### Point defects in crystals that contain phosphorus, outward shift of the neighbours, maximum shift of a host atom and defect formation energy

Calculated values, PBEsol in the unnamed code: outward shift of the neighbours, maximum shift of a host atom and defect formation energy for 13 point defects in crystals that contain phosphorus, one row per crystal.

| crystal | crystal structure | defect | mean outward shift of neighbours (Å) | max. shift of a host atom (Å) | defect formation energy (eV) |
|---|---|---|---|---|---|
| Al5SbAs3P | R3m | Sb-on-As antisite (site 2 of 3), cell of 70 atoms | 0.14 | 0.150 | 0.79 |
| Al3InP4 | I-42m | In-on-Al antisite (site 2 of 2), cell of 32 atoms | 0.13 | 0.136 | 0.90 |
| GaNi7P2 | I4/mmm | Ni vacancy (12-fold site), cell of 49 atoms | −0.01 | 0.030 | 1.11 |
| Al2InP3 | P3m1 | P vacancy (next to 1 Al and 3 In), −2.4% biaxial strain in the (0001) plane, cell of 23 atoms | −0.20 | 0.374 | 1.78 |
| GaP | C2/m | P vacancy, −1% biaxial strain in the (11-20) plane, cell of 35 atoms | −0.28 | 0.564 | 1.88 |
| Ga2In3As3P2 | R3m | P-on-Ga antisite (next to 4 As), cell of 30 atoms | 0.02 | 0.083 | 2.19 |
| In6SbP5 | Cm | In vacancy (site 2 of 6), cell of 35 atoms | −0.45 | 0.696 | 2.24 |
| TiPBr | – | Br vacancy, sheet, cell of 35 atoms | 0.20 | 0.219 | 2.69 |
| Ta2Mo2AsP3 | Cm | Ta vacancy (site 1 of 2), cell of 23 atoms | −0.12 | 0.159 | 2.70 |
| LaRu4P12 | Im-3 | Ru-on-P antisite, cell of 34 atoms | 0.03 | 0.166 | 3.32 |
| Ga6AsP5 | P3m1 | P vacancy (site 2 of 5), cell of 35 atoms | −0.22 | 0.327 | 3.38 |
| Al3GaAs3P | Pm | As vacancy (next to 3 Al and 1 Ga), cell of 31 atoms | −0.31 | 0.387 | 3.59 |
| Al5GaAs2P4 | P3m1 | P vacancy (site 4 of 4), cell of 35 atoms | −0.25 | 0.509 | 4.00 |

Of all rows, the Br vacancy in TiPBr shows the largest outward shift of the neighbours, at 0.20 Å. The smallest outward shift of the neighbours belongs to the In vacancy in In6SbP5, at −0.45 Å. I see a tendency for the maximum shift of a host atom to be smaller where the outward shift of the neighbours is larger. The Br vacancy in TiPBr and the Ni vacancy in GaNi7P2 do not fit the trend: outward shift of the neighbours 0.20 Å against −0.01 Å, yet maximum shift of a host atom 0.219 Å against 0.030 Å, so the maximum shift of a host atom of the Br vacancy in TiPBr is larger. For the record: neutral defects only, and energies relative to the pure elements for any atoms exchanged.